## Table of densities of states near the Fermi level for crystals that contain germanium

The following table contains calculated values: the densities of states near the Fermi level of 9 crystals that contain germanium, obtained with LDA in SIESTA 5.4.2. All structures were first relaxed with PBE, and the calculations were then performed on them. The mean atomic mass follows from the formula and is therefore not a calculated result.

```
crystal     structure  mean atomic mass (u)  DOS within 0.2 eV of the Fermi level (states/eV per atom)
GePb2C           P3m1                124.76                                                        0.3
Pt2SiGe        P2_1/m                122.72                                                        0.3
AuGe2SbTe5       P3m1                122.44                                                        0.6
Pt4Si3Ge           Pm                117.15                                                        0.2
HfTiSi3Ge          C2                 63.87                                                        0.4
Co2Ge        P6_3/mmc                 63.50                                                        1.2
ScFeGe          P-62m                 57.81                                                        1.1
Si2Ge2SnC          Cm                 55.36                                                        0.2
NbSi2Ge2C        P3m1                 51.06                                                        0.4
```

HfTiSi3Ge and Co2Ge have nearly the same mean atomic mass (63.87 u and 63.50 u) but clearly different densities of states near the Fermi level: 0.4 states/eV per atom and 1.2 states/eV per atom. In this table, the mean atomic mass and the density of states near the Fermi level show no clear relation. Of the crystals in the table, 5 contain silicon. Their mean density of states near the Fermi level is 0.3 states/eV per atom, and that of the others 0.8 states/eV per atom.